We consider 8 crystals of space group P2_1 that contain carbon. Their lattice parameter c and density were calculated with VASP at the PBEsol level and are listed below.

```
crystal   c (Å)  density (g/cm³)
Ru2SiC   4.6978            8.476
SiC      4.7524            3.207
LiAgCO3  4.8474            4.289
GeCN2O   5.0107            4.480
SiCO4    6.2107            2.912
GeCO4    6.5577            4.019
Ge4SnC   6.6380            5.890
SnCO4    6.8441            4.734
```

- The density is highest for Ru2SiC, at 8.476 g/cm³, and lowest for SiCO4, at 2.912 g/cm³.
- For this set, the density and the lattice parameter c appear to be unrelated.
- The density increases at every step of the series SiCO4 2.912 g/cm³, GeCO4 4.019 g/cm³, SnCO4 4.734 g/cm³, in which one element is replaced by the next one down its group.